Results for crystals with the rock-salt structure: lattice parameter a and formation energy

This table collects our PET-OMat-S results for the lattice parameter a and formation energy of 11 crystals with the rock-salt structure. We run all calculations in UPET.

```
crystal	a (Å)	formation energy (eV/atom)
SnAs	5.797	-0.0528
InAs	5.749	-0.0349
AlAs	5.309	-0.1902
InN	4.714	0.2494
GaAs	5.388	-0.0049
LiC	4.252	1.8784
TaP	5.057	-0.4069
BAs	4.605	0.9049
CrN	4.128	-0.4440
SiSb	5.637	0.3033
ScN	4.518	-1.9723
```

The lattice parameter a does not follow the formation energy in any clear way in this set.